# Table of densities of states near the Fermi level for a set of crystals that contain arsenic

The table below lists the densities of states near the Fermi level of 13 crystals that contain arsenic, as calculated with WC in GPAW. Before the present calculations, PBEsol had been used to relax the crystal structures. It should be stated that the mean atomic mass follows from the formula alone and is not a calculated quantity.

```
crystal      structure  DOS within 0.2 eV of the Fermi level (states/eV per atom)  mean atomic mass (u)
Al4SbAsN2         P3m1                                                       0.27                    42
AlGaAsP3          P3m1                                                       0.17                    44
Na3SbAs2Cl2       Fmm2                                                       0.38                    51
VMnAsP            P3m1                                                       0.71                    53
CaFe2As2        I4/mmm                                                       0.49                    60
Fe2As           P4/nmm                                                       0.98                    62
BaCu2AsP          I4mm                                                       0.47                    74
VMnSbAs           P3m1                                                       0.76                    76
SrRu2As2        I4/mmm                                                       0.34                    88
ZnSiBiAs           R3m                                                       0.06                    94
VMnBiAs           P3m1                                                       0.63                    97
BaPd2As2        P4/mmm                                                       0.43                   100
LuWAs3            R-3c                                                       0.63                   117
```

Of the crystals in the table, Fe2As has the highest density of states near the Fermi level, at 0.98 states/eV per atom, and ZnSiBiAs the lowest, at 0.06 states/eV per atom. The values of mean atomic mass and density of states near the Fermi level do not appear to be related in any systematic way here. A distinction can be drawn between the 3 crystals that contain vanadium, with a mean density of states near the Fermi level of 0.70 states/eV per atom, and the rest, with 0.42 states/eV per atom.